Minimum direct gap, density and effective electron mass of crystals that contain fluorine

Here are 6 crystals that contain fluorine, with their minimum direct gap, density and effective electron mass as calculated with PBEsol using the unnamed code. Unlike the other columns, the mean atomic mass needs no calculation, since the formula alone fixes it.

| crystal | structure | minimum direct gap (eV) | mean atomic mass (u) | density (g/cm³) | electron mass (mₑ) |
|---|---|---|---|---|---|
| Li2SiF6 | P321 | 8.310 | 17.3 | 2.914 | 0.7 |
| Li2GeF6 | P321 | 6.342 | 22.3 | 3.514 | 0.8 |
| CaF2 | fluorite | 7.508 | 26.0 | 3.256 | 0.5 |
| Li2SnF6 | P321 | 5.429 | 27.4 | 3.941 | 0.8 |
| SrCaF4 | P4/mmm | 6.917 | 33.9 | 3.866 | 0.5 |
| Li2PbF6 | P321 | 3.420 | 37.2 | 5.119 | 0.9 |

Li2SiF6 tops the list for minimum direct gap with 8.310 eV, while Li2PbF6 comes last with 3.420 eV. By and large, the larger the minimum direct gap, the lower the density. Not every pair fits. With a minimum direct gap of 6.917 eV, SrCaF4 is ahead of Li2GeF6 at 6.342 eV, but its density of 3.866 g/cm³ is higher than the 3.514 g/cm³ of Li2GeF6. The minimum direct gap declines steadily along Li2SiF6 8.310 eV, Li2GeF6 6.342 eV, Li2SnF6 5.429 eV, Li2PbF6 3.420 eV, where one element is swapped for the next one down its group.